Crystals that contain sulfur: static permittivity and density

A table of 8 crystals that contain sulfur is given below, with the static permittivity and density of each. These quantities were computed with PBE+D3(BJ), and Quantum ESPRESSO was used for the calculations.

| crystal | static relative permittivity | density (g/cm³) |
|---|---|---|
| Be3CS (P3m1) | 15.0 | 2.340 |
| Al4SeS3 (P3m1) | 8.1 | 2.650 |
| Al2SeS (P-6m2) | 8.3 | 2.983 |
| Rb2S (antifluorite) | 6.1 | 2.946 |
| GaS (P6_3/mmc) | 8.9 | 3.914 |
| BiSBr (Pnma) | 33.8 | 6.625 |
| Al2SeS (R3m) | 8.3 | 2.991 |
| MgS (rock salt) | 13.9 | 2.737 |

The highest static permittivity in the table is found for BiSBr (33.8), and the lowest static permittivity for Rb2S (6.1). A clear link between static permittivity and density is not apparent in this set of crystals.